### Tin-doped crystals: calculated distance to the site's neighbours, maximum gap near the Fermi level and substitution energy

The table below lists the distance to the site's neighbours, maximum gap near the Fermi level and substitution energy of 14 tin-doped crystals. All values were calculated with PBEsol in VASP 6.6.1.

| crystal | crystal structure | defect | mean distance to neighbours (Å) | max. gap near the Fermi level (eV) | substitution energy (eV) |
|---|---|---|---|---|---|
| BN | zinc blende | Sn-doped, cell of 54 atoms | 1.8905 | 4.0 | 12.716 |
| MgAlInO4 | R3m | Sn-doped, cell of 28 atoms | 2.0657 | 1.8 | 5.173 |
| SrTiO3 | I4/mcm | Sn-doped, cell of 40 atoms | 2.0324 | 2.0 | 4.853 |
| ScAlGa2O6 | R3 | Sn-doped, cell of 40 atoms | 2.1759 | 3.3 | 3.048 |
| GaN | wurtzite | Sn-doped, cell of 36 atoms | 2.0869 | 1.5 | 2.958 |
| AlInS3 | R-3 | Sn-doped, cell of 30 atoms | 2.6076 | 0.9 | 2.463 |
| AlGaAg2O4 | P-3m1 | Sn-doped, cell of 32 atoms | 2.0654 | 0.6 | 1.966 |
| Ga3InCu4O8 | P2/m | Sn-doped, cell of 32 atoms | 2.1223 | 0.2 | 1.800 |
| Al3In2AsP4 | R3m | Sn-doped, cell of 40 atoms | 2.5291 | 1.1 | 1.065 |
| Ga2In5P7 | Imm2 | Sn-doped, cell of 28 atoms | 2.5779 | 0.5 | 1.055 |
| Sc2InN3 | Amm2 | Sn-doped, cell of 24 atoms | 2.1635 | 0.8 | 0.697 |
| Y2InN3 | I4/mmm | Sn-doped, cell of 30 atoms | 2.3509 | 0.7 | 0.655 |
| Bi2Sb2Te5Se | – | Sn-doped, sheet, cell of 20 atoms | 3.0361 | 0.5 | -0.017 |
| GeSb2Te3Se | – | Sn-doped, sheet, cell of 28 atoms | 3.0610 | 0.5 | -0.157 |

Crystals with a larger maximum gap near the Fermi level generally also had a higher substitution energy. An exception to this tendency was Sn-doped Y2InN3: its maximum gap near the Fermi level was larger than that of Sn-doped Ga3InCu4O8 (0.7 eV against 0.2 eV), yet its substitution energy was lower (0.655 eV against 1.800 eV). Sn-doped ScAlGa2O6 and Sn-doped MgAlInO4 also departed from the tendency: the maximum gap near the Fermi level of Sn-doped ScAlGa2O6 was larger (3.3 eV compared with 1.8 eV), but its substitution energy (3.048 eV) was lower than the substitution energy of Sn-doped MgAlInO4 (5.173 eV). The maximum gap near the Fermi level ranged from 0.2 eV for Sn-doped Ga3InCu4O8 to 4.0 eV for Sn-doped BN. The defects were treated as neutral, and their energies referred to atoms exchanged with the pure elements.